For this exercise we take 7 films that contain aluminium and tabulate their ionisation energy, minimum direct gap and electron affinity, values that were calculated with r2SCAN using the unnamed code. The crystal structures used here had been relaxed beforehand with another method, PBE.

```
crystal             crystal structure    film  ionisation energy (eV)  minimum direct gap (eV)  electron affinity (eV)
Al2O3(100)                       Pbcn  14.2 Å                     6.4                    4.765                    1.68
Sc3Al2N5(010)                    Immm   6.6 Å                     4.0                    1.359                    2.68
ScAlIn2N4(010)                     Cm   8.6 Å                     5.0                    1.386                    3.62
AlGa2In2As5(11-20)                R3m   8.4 Å                     5.3                    1.407                    3.89
Al3InSb2P2(010)                    Cm   8.4 Å                     5.4                    1.567                    4.05
AlIn2As2N(100)                   Imm2   3.8 Å                     5.1                    0.987                    4.14
Al2Ga2SbAs3(11-20)                R3m  10.4 Å                     5.1                    1.222                    4.24
```

The ionisation energy is highest for Al2O3(100), at 6.4 eV, and lowest for Sc3Al2N5(010), at 4.0 eV. There is a general tendency for the ionisation energy to be higher in crystals whose minimum direct gap is larger, even if not every pair follows it. A case that runs against it is Sc3Al2N5(010), whose minimum direct gap of 1.359 eV exceeds the 0.987 eV of AlIn2As2N(100), while its ionisation energy of 4.0 eV is lower than the value for AlIn2As2N(100), 5.1 eV. A similar minimum direct gap does not guarantee a similar ionisation energy. For Sc3Al2N5(010) and ScAlIn2N4(010) the minimum direct gap is 1.359 eV and 1.386 eV, but the ionisation energy is 4.0 eV and 5.0 eV. If we split the table, the 3 crystals that contain nitrogen come to a mean ionisation energy of 4.7 eV, and the remaining ones to 5.5 eV.